We calculated the effective electron mass and density of 8 crystals of space group Pm with PBE, using VASP 6.6.1, and list them in the table.

```
crystal       electron mass (mₑ)  density (g/cm³)
Al6Sb3As2P                  0.20              3.7
Cs3TlPb4Br12                0.64              5.0
Ga8As3P5                    0.15              4.5
Sc4AlGa3N8                  0.35              4.2
Mg6Al3BS12                  2.34              2.3
Na2SbH2Cl                   0.19              2.4
CsLaAl2As2                  0.59              3.7
Lu2SiGeO7                   0.46              6.6
```

Sorting the crystals by density leaves their effective electron mass without any recognisable pattern. Of the crystals in the table, Mg6Al3BS12 has the largest effective electron mass, at 2.34 mₑ, while Ga8As3P5 has the smallest, at 0.15 mₑ.

Because PBE tends to give slightly larger volumes than measured, the densities it yields are usually slightly too low.